# Maximum atomic spin moment and density of states near the Fermi level, calculated for point defects in crystals that contain selenium

Listed below are maximum atomic spin moment and density of states near the Fermi level of 13 point defects in crystals that contain selenium. All values were calculated with PBE using VASP 6.6.1.

```json
[
  {"crystal": "MnNiTeSe", "crystal structure": "P3m1", "defect": "11.1% P", "max. spin moment of an atom (μB)": 3.71, "DOS within 0.4 eV of the Fermi level (states/eV per atom)": 0.59},
  {"crystal": "FeCuSeO", "crystal structure": "P3m1", "defect": "25% Cl", "max. spin moment of an atom (μB)": 3.62, "DOS within 0.4 eV of the Fermi level (states/eV per atom)": 0.70},
  {"crystal": "LiMn2Se4", "crystal structure": "spinel", "defect": "Li-on-Mn antisite, cell of 28 atoms", "max. spin moment of an atom (μB)": 3.38, "DOS within 0.4 eV of the Fermi level (states/eV per atom)": 0.40},
  {"crystal": "Ga2FeSe4", "crystal structure": "P-42m", "defect": "Ga vacancy, cell of 27 atoms", "max. spin moment of an atom (μB)": 3.30, "DOS within 0.4 eV of the Fermi level (states/eV per atom)": 0.42},
  {"crystal": "Cr2Se3", "crystal structure": "R-3", "defect": "Se interstitial, cell of 31 atoms", "max. spin moment of an atom (μB)": 3.10, "DOS within 0.4 eV of the Fermi level (states/eV per atom)": 0.30},
  {"crystal": "CsFeSe2", "crystal structure": "Immm", "defect": "Se vacancy (2-fold site), cell of 31 atoms", "max. spin moment of an atom (μB)": 3.04, "DOS within 0.4 eV of the Fermi level (states/eV per atom)": 0.58},
  {"crystal": "FeCuIr4Se8", "crystal structure": "F-43m", "defect": "Se vacancy (next to 1 Cu and 3 Ir), cell of 27 atoms", "max. spin moment of an atom (μB)": 2.97, "DOS within 0.4 eV of the Fermi level (states/eV per atom)": 0.51},
  {"crystal": "FeSe", "crystal structure": "NiAs type", "defect": "Bi-doped, cell of 32 atoms", "max. spin moment of an atom (μB)": 2.48, "DOS within 0.4 eV of the Fermi level (states/eV per atom)": 1.14},
  {"crystal": "Fe2TeSe", "crystal structure": "P-6m2", "defect": "Cl-doped, cell of 32 atoms", "max. spin moment of an atom (μB)": 2.44, "DOS within 0.4 eV of the Fermi level (states/eV per atom)": 1.06},
  {"crystal": "TiSe2", "crystal structure": "–", "defect": "V-doped, sheet, cell of 36 atoms", "max. spin moment of an atom (μB)": 1.17, "DOS within 0.4 eV of the Fermi level (states/eV per atom)": 0.33},
  {"crystal": "VSe2", "crystal structure": "–", "defect": "12.5% Br, sheet", "max. spin moment of an atom (μB)": 1.13, "DOS within 0.4 eV of the Fermi level (states/eV per atom)": 0.55},
  {"crystal": "Co3Cu3Se2S4", "crystal structure": "P3m1", "defect": "Zn-doped, cell of 36 atoms", "max. spin moment of an atom (μB)": 0.94, "DOS within 0.4 eV of the Fermi level (states/eV per atom)": 0.68},
  {"crystal": "TaWSe4", "crystal structure": "–", "defect": "V-doped, sheet, cell of 36 atoms", "max. spin moment of an atom (μB)": 0.68, "DOS within 0.4 eV of the Fermi level (states/eV per atom)": 0.46}
]
```

At the ends of the maximum atomic spin moment range stand V-doped TaWSe4, with 0.68 μB, and MnNiTeSe with 11.1% P, with 3.71 μB. Across these crystals, density of states near the Fermi level and maximum atomic spin moment appear unrelated. For the 6 crystals that contain iron, the maximum atomic spin moment averages 2.98 μB. The remaining crystals average 2.02 μB.